Calculated maximum shift of a host atom, maximum gap near the Fermi level and outward shift of the neighbours for point defects in crystals that contain germanium

We calculated the maximum shift of a host atom, maximum gap near the Fermi level and outward shift of the neighbours of 10 point defects in crystals that contain germanium with rev-vdW-DF2, using VASP 6.6.1, and list them in the table.

| crystal | crystal structure | defect | max. shift of a host atom (Å) | max. gap near the Fermi level (eV) | mean outward shift of neighbours (Å) |
|---|---|---|---|---|---|
| Ge4TeSe2S | Pm | Te vacancy, cell of 31 atoms | 0.602 | 0.46 | -0.564 |
| GeIBr | P3m1 | I-on-Ge antisite, cell of 27 atoms | 0.472 | 0.94 | 0.351 |
| GeSb2Te4 | R3m | Sb vacancy (site 2 of 2), cell of 27 atoms | 0.402 | 0.26 | -0.055 |
| GeSb2Se4 | R3m | Sb vacancy (site 2 of 2), cell of 27 atoms | 0.388 | 0.26 | -0.011 |
| YInGe2Te5 | P3m1 | Ge vacancy (site 1 of 2), cell of 35 atoms | 0.293 | 0.23 | 0.024 |
| GeSnSe2 | Pmc2_1 | Sn vacancy, cell of 31 atoms | 0.269 | 0.54 | 0.063 |
| ScGeBi3Te7 | P3m1 | Te vacancy (site 4 of 7), cell of 35 atoms | 0.264 | 0.43 | -0.254 |
| Ge3I4Br2 | P-3m1 | I vacancy (site 2 of 2), cell of 35 atoms | 0.253 | 0.96 | -0.201 |
| Ge2As2Te5 | P-3m1 | Ge-on-As antisite, cell of 36 atoms | 0.133 | 0.23 | 0.033 |
| GeSnO2 | P4/nmm | Ge-on-Sn antisite, cell of 32 atoms | 0.063 | 0.99 | -0.063 |

The mean maximum gap near the Fermi level is 0.32 eV for the 5 crystals that contain tellurium and 0.74 eV for those that do not. The outward shift of the neighbours does not follow the maximum gap near the Fermi level in any clear way here.